# Crystals of three elements: mean nearest-neighbour distance, effective electron mass and band gap

The mean nearest-neighbour distance, effective electron mass and band gap given here for 10 crystals of three elements are computed values. They come from revPBE calculations carried out with SIESTA 5.4.2. The mean atomic mass is given for reference. It is obtained from the formula, not from the calculations. The band gaps in this study come from revPBE. Such band gaps are usually smaller than measured ones.

```
crystal                    mean nearest-neighbour distance (Å)  electron mass (mₑ)  band gap (eV)  mean atomic mass (u)
Al3SbAs2 (Imm2)                                          2.540                 0.1          1.242                    59
BaZrO3 (cubic perovskite)                                2.302                 0.5          3.076                    55
Cu3AgCl4 (P-43m)                                         2.427                 0.3          0.754                    55
CdRh2O4 (spinel)                                         2.105                 0.5          0.789                    55
TiRuO3 (R3c)                                             1.983                 1.5          0.462                    39
ScGa3O6 (R3)                                             1.987                 0.3          2.840                    35
ZnAl2O4 (spinel)                                         1.950                 0.3          3.917                    26
Si3GeO8 (P2/m)                                           1.815                 0.4          3.015                    24
MgSiO3 (C2/m)                                            1.800                 0.4          4.050                    20
Si2CO6 (C2)                                              1.506                 0.6          6.027                    18
```

The band gap of Si2CO6 is the largest in this set, at 6.027 eV. At the other end, TiRuO3 has a band gap of 0.462 eV. There is an inverse tendency between mean atomic mass and band gap. Crystals with a higher mean atomic mass mostly show a smaller band gap. The trend does not hold for Al3SbAs2 and TiRuO3. Al3SbAs2 has a higher mean atomic mass than TiRuO3 (59 u and 39 u). Its band gap of 1.242 eV is still larger than the 0.462 eV of TiRuO3. The 3 crystals that contain silicon have a mean band gap of 4.364 eV. For the others, the mean is 1.869 eV.